MACE 0.3.16 was used to calculate the elastic constant C33, elastic constant C13 and transverse speed of sound of 17 crystals that contain tantalum with MACE-MPA-0, and the results were entered in the table.

| crystal | structure | C33 (GPa) | C13 (GPa) | transverse speed of sound (km/s) |
|---|---|---|---|---|
| ScTaPd2Sn2 | R3m | 165.1 | 92.42 | 2.091 |
| TaVSi2 | R-3m | 150.3 | 102.57 | 2.857 |
| Zr3Ta3Al2C4 | P3m1 | 309.8 | 120.01 | 3.584 |
| TaPt4Ge | P-6m2 | 265.7 | 147.01 | 1.045 |
| Ta2Co3Ag | R-3m | 267.4 | 147.39 | 2.340 |
| TaNbCo8Mo2 | P3m1 | 333.0 | 158.39 | 2.880 |
| TaCrN | P4/nmm | 339.4 | 167.76 | 3.162 |
| Ti2TaAlW4 | P4/mmm | 213.6 | 169.17 | 1.825 |
| TiTa2Ru3 | P4/mmm | 265.6 | 172.74 | 2.270 |
| TaVBe2B2 | P-6m2 | 486.0 | 178.78 | 5.548 |
| TaNbMo6 | P4/mmm | 517.6 | 181.00 | 3.069 |
| Ta4CoRuMo2 | R-3m | 412.2 | 202.55 | 2.860 |
| ZrTaN2 | P-3m1 | 491.3 | 208.81 | 3.366 |
| TaNbMo | P3m1 | 251.9 | 209.48 | 2.163 |
| TaVMo | P3m1 | 332.8 | 213.42 | 2.319 |
| TaNb2C3 | P-3m1 | 554.1 | 245.45 | 4.408 |
| HfTa2N3 | P-3m1 | 354.6 | 259.51 | 2.097 |

TaVBe2B2 showed the highest transverse speed of sound in the table (5.548 km/s), while the lowest transverse speed of sound, 1.045 km/s, was found for TaPt4Ge. A higher transverse speed of sound mostly went together with a higher elastic constant C33. The tendency did not hold for TaVSi2 and TaPt4Ge. With a higher transverse speed of sound (2.857 km/s against 1.045 km/s), TaVSi2 nevertheless had the lower elastic constant C33 of the two (150.3 GPa against 265.7 GPa). Although the transverse speed of sound of TaVSi2 (2.857 km/s) was close to that of TaNbCo8Mo2 (2.880 km/s), the elastic constant C33 differed markedly between them, 150.3 GPa against 333.0 GPa.